Ionisation energy, surface energy and band gap calculated for films with (100) faces

Below are the calculated ionisation energy, surface energy and band gap of 7 films with (100) faces. All values come from PBEsol calculations in Quantum ESPRESSO.

| crystal | crystal structure | film | ionisation energy (eV) | surface energy (J/m²) | band gap (eV) |
|---|---|---|---|---|---|
| HfO2(100) | I4_1/amd | 4.0 Å | 7.15 | 0.979 | 4.307 |
| LaClO(100) | P4/nmm | 6.1 Å | 5.38 | 0.802 | 3.893 |
| TiO2(100) | C2/m | 11.7 Å | 7.54 | 0.792 | 2.812 |
| SiO2(100) | P4_32_12 | 10.1 Å | 6.90 | 2.046 | 2.340 |
| Ag2S(100) | Cmcm | 9.3 Å | 5.61 | 0.327 | 1.402 |
| Pb4TeSe2S(100) | C2/m | 21.3 Å | 5.11 | 0.489 | 0.530 |
| NaCuSe(100) | P4/nmm | 8.1 Å | 3.40 | 0.428 | 0.233 |

In this set, NaCuSe(100) has the lowest ionisation energy, 3.40 eV, and TiO2(100) the highest, 7.54 eV. As a tendency, the band gap is larger for the crystals with a higher ionisation energy. The tendency fails for SiO2(100) and LaClO(100). Although SiO2(100) has the higher ionisation energy, 6.90 eV against 5.38 eV, its band gap of 2.340 eV is smaller than the 3.893 eV of LaClO(100).